## Density, formation energy and minimum direct gap in crystals that contain tungsten

The density, formation energy and minimum direct gap shown here were calculated for 14 crystals that contain tungsten with VASP at the r2SCAN+rVV10 level.

```
crystal,density (g/cm³),formation energy (eV/atom),minimum direct gap (eV)
WS2 (P6_3/mmc),7.6,-0.9708,1.9
W4TeSe3S4 (Pm),8.4,-0.7162,1.4
WMoO6 (Pmn2_1),6.4,-2.1841,2.6
W2Te3Se (P3m1),9.4,-0.1881,0.9
WMo3Se8 (Imm2),7.4,-0.7163,1.4
W4Te7Se (Cm),9.4,-0.1358,1.0
W2Mo2Te5Se3 (P3m1),8.4,-0.3434,0.8
WCl6 (Im-3m),2.8,-1.0346,2.3
W3MoSe8 (P-6m2),8.5,-0.6428,1.3
W2TeS3 (P3m1),8.3,-0.6912,1.0
WMoTeSe3 (P-3m1),8.1,-0.5226,1.2
W3MoTe8 (P-6m2),8.9,-0.1357,0.9
W3Te5Se (Cm),9.3,-0.1541,1.1
WMoSe2S2 (P-6m2),7.2,-0.8203,0.7
```

For most crystals, the higher the density, the higher the formation energy. The trend does not always hold. W4TeSe3S4 has a higher density than WMoTeSe3 (8.4 g/cm³ against 8.1 g/cm³), yet its formation energy is lower: -0.7162 eV/atom compared with -0.5226 eV/atom. A mean formation energy of -0.3609 eV/atom holds for the 8 crystals that contain tellurium. The rest average -1.0615 eV/atom.